Crystals that contain fluorine: effective electron mass and band gap

Listed: 10 crystals that contain fluorine, with their effective electron mass and band gap from LAK calculations in VASP. All structures were first relaxed with PBEsol. No calculation is needed for the mean atomic mass, which follows from the formula.

\begin{tabular}{lrrr}
\hline
crystal & electron mass (mₑ) & band gap (eV) & mean atomic mass (u) \\
\hline
MnInF3 (R3m) & 0.43 & 2.4 & 45 \\
Pb2OF5 (C2/m) & 0.45 & 1.2 & 66 \\
K4Cl3F (Pm-3m) & 0.48 & 5.6 & 35 \\
Li4NF (I4\_1/a) & 0.52 & 2.8 & 10 \\
K4ClF3 (Pm-3m) & 0.52 & 6.0 & 31 \\
Ge2OF5 (C2/m) & 0.56 & 4.1 & 32 \\
CsRbHfF6 (P3m1) & 0.58 & 8.1 & 57 \\
CsRbSnF6 (P3m1) & 0.61 & 6.5 & 50 \\
Mg3HgF8 (C2/m) & 0.66 & 4.0 & 35 \\
CsRbZrF6 (P3m1) & 2.89 & 7.7 & 47 \\
\hline
\end{tabular}

The effective electron mass is largest for CsRbZrF6 (2.89 mₑ) and smallest for MnInF3 (0.43 mₑ). In most cases, the crystal with the larger band gap also has the larger effective electron mass. An exception: the band gap of K4ClF3 is larger than that of Mg3HgF8 (6.0 eV against 4.0 eV), but its effective electron mass is smaller (0.52 mₑ against 0.66 mₑ). Average effective electron mass of the 3 crystals that contain rubidium: 1.36 mₑ. Of the others: 0.52 mₑ.